For 17 films with (11-20) faces, the table gives the surface energy and mean nearest-neighbour distance as calculated in UPET at the PET-MAD-S 1.6 level.

| crystal | crystal structure | film | surface energy (J/m²) | mean nearest-neighbour distance (Å) |
|---|---|---|---|---|
| Mg2Zn3S5(11-20) | R3m | 7.7 Å | 0.55 | 2.3085 |
| Zn5Te3Se2(11-20) | R3m | 6.4 Å | 0.38 | 2.5009 |
| Mg2Cd2HgS5(11-20) | R3m | 4.1 Å | 0.41 | 2.4116 |
| GaInAsP(11-20) | R3m | 8.3 Å | 0.67 | 2.4129 |
| SrHfB2C2(11-20) | P-3m1 | 8.9 Å | 0.94 | 1.9753 |
| Zn2Hg2SeS3(11-20) | P3m1 | 8.2 Å | 0.27 | 2.3744 |
| ZrHfCN(11-20) | P3m1 | 6.4 Å | 2.93 | 2.1541 |
| ZnTe(11-20) | wurtzite | 4.3 Å | 0.28 | 2.5733 |
| AlInSbAs(11-20) | R3m | 7.8 Å | 0.38 | 2.6157 |
| HfTiCN(11-20) | R3m | 4.7 Å | 3.71 | 2.1291 |
| VWCN(11-20) | R3m | 4.6 Å | 2.71 | 2.0074 |
| TiWC(11-20) | P3m1 | 4.5 Å | 3.60 | 2.0449 |
| Cd2HgSeS2(11-20) | P3m1 | 4.3 Å | 0.29 | 2.4832 |
| NaTlF2(11-20) | R-3m | 5.2 Å | 0.42 | 2.3532 |
| InAlSb2(11-20) | R3m | 4.5 Å | 0.46 | 2.6662 |
| Nb2BP(11-20) | P6_3/mmc | 8.4 Å | 3.02 | 2.2946 |
| Al2InSb3(11-20) | P3m1 | 8.9 Å | 0.57 | 2.6814 |

HfTiCN(11-20) has the highest surface energy in the table, 3.71 J/m², and Zn2Hg2SeS3(11-20) has the lowest surface energy, 0.27 J/m². There is a tendency for the surface energy to be lower when the mean nearest-neighbour distance is larger. Al2InSb3(11-20) and Zn2Hg2SeS3(11-20) go against this tendency. Al2InSb3(11-20) has the larger mean nearest-neighbour distance (2.6814 Å against 2.3744 Å), yet its surface energy is higher: 0.57 J/m² against 0.27 J/m². Mg2Zn3S5(11-20) and Nb2BP(11-20) share almost the same mean nearest-neighbour distance (2.3085 Å and 2.2946 Å). The surface energy still differs clearly, 0.55 J/m² for Mg2Zn3S5(11-20) against 3.02 J/m² for Nb2BP(11-20). The mean surface energy is 3.12 J/m² among the 3 crystals that contain nitrogen and 0.87 J/m² among the rest.